For this entry we calculated the minimum direct gap and effective electron mass of 10 crystals that contain gallium, using revPBE+D3(BJ) as implemented in CP2K. We did not relax the structures again here. They come from an earlier relaxation with PBEsol. No calculation is needed for the mean atomic mass: it follows from the chemical formula.

| crystal | mean atomic mass (u) | minimum direct gap (eV) | electron mass (mₑ) |
|---|---|---|---|
| Al3GaInSb5 (Imm2) | 87 | 0.69 | 0.061 |
| Al2Ga2InAs5 (I-4m2) | 68 | 0.73 | 0.056 |
| Al3GaInAs5 (Imm2) | 64 | 1.03 | 0.080 |
| NaGaTeS (R3m) | 63 | 1.00 | 0.136 |
| GaInN2 (Cm) | 53 | 0.57 | 0.076 |
| Al4GaAs4P (R3m) | 51 | 1.36 | 0.146 |
| La2AlGaO6 (I4/m) | 47 | 3.65 | 0.517 |
| Al3GaInP5 (Imm2) | 42 | 1.54 | 0.380 |
| AlGaCu2O4 (P-3m1) | 36 | 2.27 | 0.549 |
| Al4GaInN6 (P3m1) | 31 | 1.58 | 0.341 |

The effective electron mass and the minimum direct gap mostly rise together here, with a few crystals out of step. An exception to watch for is GaInN2. Its effective electron mass of 0.076 mₑ is above the 0.056 mₑ of Al2Ga2InAs5, and still its minimum direct gap (0.57 eV) is smaller than that of Al2Ga2InAs5 (0.73 eV).

Whether all of these crystals can be made is not something these calculations reveal. Some of them exist only on paper.